Maximum gap near the Fermi level and maximum shift of a host atom of point defects in crystals that contain zinc

For 7 point defects in crystals that contain zinc we calculated the maximum gap near the Fermi level and maximum shift of a host atom with PBE, running GPAW, and the results are summarised below.

| crystal | crystal structure | defect | max. gap near the Fermi level (eV) | max. shift of a host atom (Å) |
|---|---|---|---|---|
| Mg2ZnO3 | P-3m1 | Mg-on-Zn antisite, cell of 24 atoms | 3.138 | 0.0 |
| Li2Zn2AsP | R3m | Li-on-Zn antisite (10-fold site), +1.2% biaxial strain in the (0001) plane, cell of 24 atoms | 0.947 | 0.1 |
| Zn4SO3 | P-43m | O vacancy, cell of 31 atoms | 0.885 | 0.1 |
| K4ZnP2 | R-3m | Zn vacancy, cell of 27 atoms | 0.496 | 0.1 |
| ZnS | P6_3mc | F interstitial, +2.4% biaxial strain in the (0001) plane, cell of 33 atoms | 1.919 | 0.2 |
| Zn4SiSnO8 | F-43m | H interstitial, cell of 29 atoms | 1.156 | 0.4 |
| ZnTe | zinc blende | Te interstitial, cell of 33 atoms | 0.896 | 1.4 |

At the top end, the Mg-on-Zn antisite in Mg2ZnO3 reaches a maximum gap near the Fermi level of 3.138 eV, and at the bottom end the Zn vacancy in K4ZnP2 has 0.496 eV. In this table there is no clear relation between maximum gap near the Fermi level and maximum shift of a host atom. The maximum gap near the Fermi level hardly separates the O vacancy in Zn4SO3 (0.885 eV) from the Te interstitial in ZnTe (0.896 eV), yet their maximum shifts of a host atom are 0.1 Å and 1.4 Å.